We calculated the surface energy and mean nearest-neighbour distance of 6 films with (110) faces with MACE-MPA-0, using MACE, and collected the results in the table.

\begin{tabular}{lrrrr}
\hline
crystal & crystal structure & film & surface energy (J/m²) & mean nearest-neighbour distance (Å) \\
\hline
NaBi(110) & P4/mmm & 4.8 Å & 0.239 & 3.252 \\
Ni2SiGe(110) & Pmm2 & 4.6 Å & 0.817 & 2.361 \\
FePt2Mo(110) & P4/mmm & 3.8 Å & 2.202 & 2.574 \\
Fe4Ni3(110) & C2/m & 7.9 Å & 2.297 & 2.387 \\
CaB6(110) & Pm-3m & 8.8 Å & 2.467 & 1.868 \\
AlRe2B2(110) & Cmmm & 5.9 Å & 2.536 & 2.039 \\
\hline
\end{tabular}

Where the surface energy is higher, the mean nearest-neighbour distance is usually smaller. Not every pair follows this. For FePt2Mo(110) and Ni2SiGe(110) the surface energy is 2.202 J/m² and 0.817 J/m², and the mean nearest-neighbour distance is 2.574 Å and 2.361 Å, so FePt2Mo(110) has the higher surface energy but the larger mean nearest-neighbour distance. The largest mean nearest-neighbour distance in the table belongs to NaBi(110) (3.252 Å), the smallest to CaB6(110) (1.868 Å).